For 9 crystals of space group Imm2 that contain sulfur, the table lists formation energy, band gap and lattice parameter a as calculated at the LDA level in SIESTA.

```
crystal,formation energy (eV/atom),band gap (eV),a (Å)
Mg3Se2S,-1.348,2.67,4.1215
ZnCd2Hg2S5,-0.591,0.54,4.0273
MnZnCdS3,-0.590,0.34,3.8933
Ta3SnS8,-1.074,0.00,3.3465
Nb2TeS3,-1.122,0.00,3.3160
Ta3WS8,-1.351,0.00,3.2362
TiMo3S8,-1.303,0.00,3.1492
VW3S8,-1.209,0.00,3.1272
Re2TeS3,-0.369,0.00,3.1104
```

Where the lattice parameter a is larger, the band gap tends to be larger too. Of all entries, Mg3Se2S shows the largest lattice parameter a (4.1215 Å) and Re2TeS3 the smallest (3.1104 Å).

As is usual with LDA, the calculated band gaps are likely smaller than the measured ones.